Listed here are 11 sheets that contain bromine with their minimum direct gap and energy above the bulk. The values were calculated with LDA, using SIESTA 5.4.2.

\begin{tabular}{lrrr}
\hline
crystal & form & minimum direct gap (eV) & energy above the bulk (J/m²) \\
\hline
MgIBr & 2 layers & 3.52 & 0.19 \\
In2BrClO2 & single layer & 2.53 & 0.24 \\
HfBrN & 2 layers & 2.32 & 0.16 \\
Hf2BrN2Cl & 2 layers & 2.09 & 0.21 \\
ZrBrN & single layer & 1.70 & 0.23 \\
Zr2BrN2Cl & 3 layers & 1.44 & 0.16 \\
Ti2BrN2Cl & single layer & 1.39 & 0.22 \\
HfTiAs2Br2 & single layer & 1.22 & 0.33 \\
Ta2PdBr3N3 & single layer & 0.93 & 0.31 \\
MoTe4Br & single layer & 0.91 & 0.27 \\
ScNbBr2N2 & single layer & 0.70 & 0.27 \\
\hline
\end{tabular}

Crystals with a larger minimum direct gap tend to have a lower energy above the bulk, although the relation is not strict. One exception is In2BrClO2: its minimum direct gap of 2.53 eV is larger than the 1.44 eV of Zr2BrN2Cl, but its energy above the bulk, 0.24 J/m², is higher than that of Zr2BrN2Cl, 0.16 J/m². Another exception concerns HfTiAs2Br2 and ScNbBr2N2. Of the two, HfTiAs2Br2 has the larger minimum direct gap, 1.22 eV as opposed to 0.70 eV, whereas its energy above the bulk is higher: 0.33 J/m² for HfTiAs2Br2 and 0.27 J/m² for ScNbBr2N2.